Density of states near the Fermi level and change in volume per atom across point defects in crystals that contain nickel

For 10 point defects in crystals that contain nickel we have calculated the density of states near the Fermi level and change in volume per atom with r2SCAN+SOC, and the runs were done in the unnamed plane-wave code. The results are tabulated below.

```
crystal      crystal structure                      defect  DOS within 0.4 eV of the Fermi level (states/eV per atom)  change in volume (%)
ZrNi3                 P6_3/mmc                      25% Hf                                                       0.33                  -0.5
HfNi2Si2                I4/mmm  Ta-doped, cell of 45 atoms                                                       0.51                  -0.6
NiSi                     P2_13  Bi-doped, cell of 32 atoms                                                       0.32                   7.6
LiNi2P2                 I4/mmm  Al-doped, cell of 25 atoms                                                       0.45                   0.4
InNi                 CsCl type  Zn-doped, cell of 32 atoms                                                       0.47                  -1.4
Al3Ni2                   P-3m1  Sn-doped, cell of 30 atoms                                                       0.25                   1.6
InNi3Sn2                P6/mmm  Pb-doped, cell of 36 atoms                                                       0.43                   0.5
In2Ni3Se2                 R-3m   S-doped, cell of 28 atoms                                                       0.47                  -0.8
NiPd2IrGe2              P4/nmm                      25% In                                                       0.32                   4.5
Al6Ni3PtRu2             P4/mmm                    8.33% Ge                                                       0.39                   0.5
```

Where the density of states near the Fermi level is higher, the change in volume per atom is mostly smaller, though not in every case. Compare Pb-doped InNi3Sn2 and ZrNi3 with 25% Hf. Although Pb-doped InNi3Sn2 has the higher density of states near the Fermi level (0.43 states/eV per atom, with 0.33 states/eV per atom for ZrNi3 with 25% Hf), its change in volume per atom is larger, at 0.5 % against -0.5 %. Mean density of states near the Fermi level: 0.46 states/eV per atom for the 3 crystals that contain indium, 0.37 states/eV per atom for all the others.